# Calculated transverse speed of sound and Poisson's ratio of crystals that contain selenium

For this exercise we took 14 crystals that contain selenium and calculated their transverse speed of sound and Poisson's ratio with PET-OMat-S, using UPET 0.3.1. The results are in the table.

```json
[
  {"crystal": "Al4TeSeS2", "structure": "Pm", "transverse speed of sound (km/s)": 2.271, "Poisson's ratio": 0.3026},
  {"crystal": "LiAsSe2", "structure": "R-3m", "transverse speed of sound (km/s)": 2.389, "Poisson's ratio": 0.2389},
  {"crystal": "Mg2HgSe2S", "structure": "I-4m2", "transverse speed of sound (km/s)": 1.917, "Poisson's ratio": 0.3404},
  {"crystal": "V4SeS7", "structure": "R3m", "transverse speed of sound (km/s)": 2.506, "Poisson's ratio": 0.2714},
  {"crystal": "Cu2GeSe2S", "structure": "Cmc2_1", "transverse speed of sound (km/s)": 2.283, "Poisson's ratio": 0.3145},
  {"crystal": "Zn3PtTeSe3", "structure": "P4/mmm", "transverse speed of sound (km/s)": 2.026, "Poisson's ratio": 0.3130},
  {"crystal": "Al2Se2S", "structure": "Imm2", "transverse speed of sound (km/s)": 2.298, "Poisson's ratio": 0.2129},
  {"crystal": "Sc2TeSe", "structure": "R-3m", "transverse speed of sound (km/s)": 2.489, "Poisson's ratio": 0.2958},
  {"crystal": "Cd3TeSeS", "structure": "Imm2", "transverse speed of sound (km/s)": 1.707, "Poisson's ratio": 0.3428},
  {"crystal": "Zn3SeS2", "structure": "I-4m2", "transverse speed of sound (km/s)": 2.664, "Poisson's ratio": 0.2896},
  {"crystal": "Hg3SeS2", "structure": "P31m", "transverse speed of sound (km/s)": 1.439, "Poisson's ratio": 0.3506},
  {"crystal": "Zn4Se3S", "structure": "P3m1", "transverse speed of sound (km/s)": 2.403, "Poisson's ratio": 0.2911},
  {"crystal": "ScAgSeS", "structure": "Cc", "transverse speed of sound (km/s)": 1.431, "Poisson's ratio": 0.4203},
  {"crystal": "NaLiGa2Se4", "structure": "C222_1", "transverse speed of sound (km/s)": 1.679, "Poisson's ratio": 0.3299}
]
```

The transverse speed of sound was highest for Zn3SeS2 at 2.664 km/s and lowest for ScAgSeS at 1.431 km/s. The transverse speed of sound and the Poisson's ratio tended to move in opposite directions. Crystals whose transverse speed of sound was higher mostly had a Poisson's ratio that was lower. Not all crystals followed this. Compared with Al2Se2S, Sc2TeSe had a higher transverse speed of sound, 2.489 km/s against 2.298 km/s, and still a higher Poisson's ratio, 0.2958 against 0.2129. The transverse speed of sound alone did not fix the Poisson's ratio. For example, Cu2GeSe2S (2.283 km/s) and Al2Se2S (2.298 km/s) were very close in transverse speed of sound, but their Poisson's ratio values, 0.3145 and 0.2129, were clearly apart.